Here are 11 films with (10-10) faces, each with its mean nearest-neighbour distance and surface energy as calculated using PET-MAD-S 1.6 in UPET.

<table>
<tr><th>crystal</th><th>crystal structure</th><th>film</th><th>mean nearest-neighbour distance (Å)</th><th>surface energy (J/m²)</th></tr>
<tr><td>KAlMo2O8(10-10)</td><td>P-3m1</td><td>4.9 Å</td><td>1.800</td><td>2.254</td></tr>
<tr><td>TaN(10-10)</td><td>P-62m</td><td>15.1 Å</td><td>2.029</td><td>3.461</td></tr>
<tr><td>TaMoN2(10-10)</td><td>P-3m1</td><td>10.0 Å</td><td>2.119</td><td>1.816</td></tr>
<tr><td>ZrHf5N6(10-10)</td><td>P-62m</td><td>9.5 Å</td><td>2.182</td><td>2.788</td></tr>
<tr><td>Zn6As3BrCl2(10-10)</td><td>P31m</td><td>6.2 Å</td><td>2.362</td><td>0.275</td></tr>
<tr><td>Ta2V3Si(10-10)</td><td>P6_3/mmc</td><td>4.3 Å</td><td>2.426</td><td>3.108</td></tr>
<tr><td>AlGa3In2As6(10-10)</td><td>P31m</td><td>18.4 Å</td><td>2.474</td><td>0.528</td></tr>
<tr><td>GaSe(10-10)</td><td>NiAs type</td><td>6.5 Å</td><td>2.645</td><td>0.252</td></tr>
<tr><td>ScAgGe(10-10)</td><td>P-62m</td><td>19.7 Å</td><td>2.692</td><td>1.458</td></tr>
<tr><td>KSnAs(10-10)</td><td>P6_3mc</td><td>7.1 Å</td><td>2.862</td><td>0.636</td></tr>
<tr><td>K2HgAs(10-10)</td><td>P6_3/mmc</td><td>13.5 Å</td><td>3.078</td><td>0.119</td></tr>
</table>

Of all the crystals here, K2HgAs(10-10) has the largest mean nearest-neighbour distance, at 3.078 Å, and KAlMo2O8(10-10) the smallest mean nearest-neighbour distance, at 1.800 Å. The surface energy and the mean nearest-neighbour distance pull in opposite directions for most of these crystals, a higher surface energy generally coming with a smaller mean nearest-neighbour distance. One pair that breaks the pattern is Ta2V3Si(10-10) and TaMoN2(10-10). Although Ta2V3Si(10-10) has a higher surface energy (3.108 J/m², compared with 1.816 J/m² for TaMoN2(10-10)), its mean nearest-neighbour distance is larger (2.426 Å, compared with 2.119 Å).